## Point defects in crystals that contain silicon and their calculated maximum shift of a host atom and outward shift of the neighbours

The table lists the maximum shift of a host atom and outward shift of the neighbours of 14 point defects in crystals that contain silicon, as calculated with PBEsol in the unnamed code.

```
crystal	crystal structure	defect	max. shift of a host atom (Å)	mean outward shift of neighbours (Å)
SiGe	C2/c	Ge vacancy, cell of 63 atoms	0.37	-0.327
HfTa2Si6	C222	Hf vacancy, cell of 35 atoms	0.15	-0.096
Zr2V2SiGe	P4mm	Ge-on-Zr antisite (5-fold site), cell of 24 atoms	0.18	0.028
Ti4Ni3PtSi4	Pm	Ni vacancy (site 1 of 3), cell of 23 atoms	0.18	-0.165
Co2SiGe	P2_1	Co vacancy (next to 6 Co, 3 Ge and 4 Si), cell of 31 atoms	0.10	-0.032
Ti2SiGeO8	C2	O vacancy (site 1 of 4), cell of 23 atoms	0.70	-0.290
ZnSiN2	R3m	Zn-on-N antisite (next to 3 Si and 1 Zn), cell of 28 atoms	0.41	0.271
NbPt2Si3	Pmc2_1	Si vacancy (next to 1 Nb, 5 Pt and 2 Si), cell of 23 atoms	0.09	-0.004
HfTiMo2Si4	C2/m	Mo-on-Ti antisite, cell of 32 atoms	0.09	0.000
Si2Ge3SnN8	Pm	N vacancy (site 8 of 8), cell of 27 atoms	0.32	-0.078
Si3SnO8	C2/m	O vacancy (next to 2 Si and 1 Sn), cell of 47 atoms	0.45	-0.064
Si3GeO8	P2/m	Si vacancy (site 2 of 2), cell of 47 atoms	0.17	0.134
TiSiC2	R3m	Si-on-C antisite (next to 1 Si and 3 Ti), −1% biaxial strain in the (0001) plane, cell of 64 atoms	0.40	0.356
VW4Si7Ge3	Cm	Si vacancy (site 4 of 7), cell of 29 atoms	0.14	-0.013
```

Among the crystals listed, 3 contain oxygen. Their mean maximum shift of a host atom is 0.44 Å, compared with 0.22 Å for the rest. No clear connection between the outward shift of the neighbours and the maximum shift of a host atom can be seen among these crystals.